# The band gap and ionisation energy of films with (010) faces

This table contains 6 films with (010) faces together with their band gap and ionisation energy. None of the values were taken from elsewhere, since I calculated all of them with PBE in GPAW. Before these calculations, I had relaxed the crystal structures with PBEsol.

| crystal | crystal structure | film | band gap (eV) | ionisation energy (eV) |
|---|---|---|---|---|
| AlGaInP3(010) | Cm | 5.9 Å | 0.6 | 5.454 |
| Sb4Te5Se(010) | C2/m | 8.5 Å | 0.6 | 4.532 |
| Al2AsP(010) | Pmc2_1 | 13.6 Å | 1.3 | 5.335 |
| Hf2WO6(010) | – | 8 Å, W at the surface | 1.6 | 5.479 |
| GaHO2(010) | Pnma | 6.0 Å | 3.0 | 7.386 |
| MgSiN2(010) | Pna2_1 | 16.2 Å | 3.1 | 5.536 |

I found that AlGaInP3(010) and MgSiN2(010) are very close in ionisation energy, with 5.454 eV and 5.536 eV, while the band gap is 0.6 eV for the first and 3.1 eV for the second. In general I found that a higher ionisation energy goes together with a larger band gap, but not in every case. An example that breaks the pattern is AlGaInP3(010) compared with Al2AsP(010). Its ionisation energy (5.454 eV) is higher than that of Al2AsP(010) (5.335 eV), and still its band gap (0.6 eV) is smaller than the 1.3 eV of Al2AsP(010).